Computed Debye temperature, Young's modulus, elastic constant C13 and density for crystals of space group P6_3mc

This table gathers Debye temperature, Young's modulus, elastic constant C13 and density for 11 crystals of space group P6_3mc. All of them came from PET-OMat-S calculations run in UPET 0.3.1.

| crystal | elastic Debye temperature (K) | Young's modulus (GPa) | C13 (GPa) | density (g/cm³) |
|---|---|---|---|---|
| TaCrAlC | 492.11 | 262.1 | 104 | 8.659 |
| SiGe | 440.99 | 129.3 | 27 | 3.809 |
| ScGaAu | 261.15 | 105.1 | 63 | 9.239 |
| Ga2InP3 | 357.03 | 99.2 | 32 | 4.231 |
| GeSn3C2 | 291.40 | 90.3 | 60 | 6.180 |
| Ga4SbAs3 | 288.45 | 83.2 | 19 | 5.127 |
| Ga2InAs3 | 277.25 | 79.2 | 24 | 5.145 |
| Na6MnO4 | 376.72 | 53.9 | 33 | 2.734 |
| HgZnTe2 | 161.51 | 41.6 | 23 | 6.528 |
| CdCu2O3 | 220.46 | 40.9 | 94 | 5.993 |
| SiPb3 | 80.62 | 13.1 | 32 | 7.346 |

At one end of the range was TaCrAlC, with a Young's modulus of 262.1 GPa. At the other was SiPb3, with 13.1 GPa. Broadly, the crystals with the higher Debye temperatures were also those with the higher Young's moduli. Not every pair followed this tendency. Na6MnO4 had the higher Debye temperature (376.72 K against 261.15 K for ScGaAu), yet its Young's modulus was lower: 53.9 GPa against 105.1 GPa.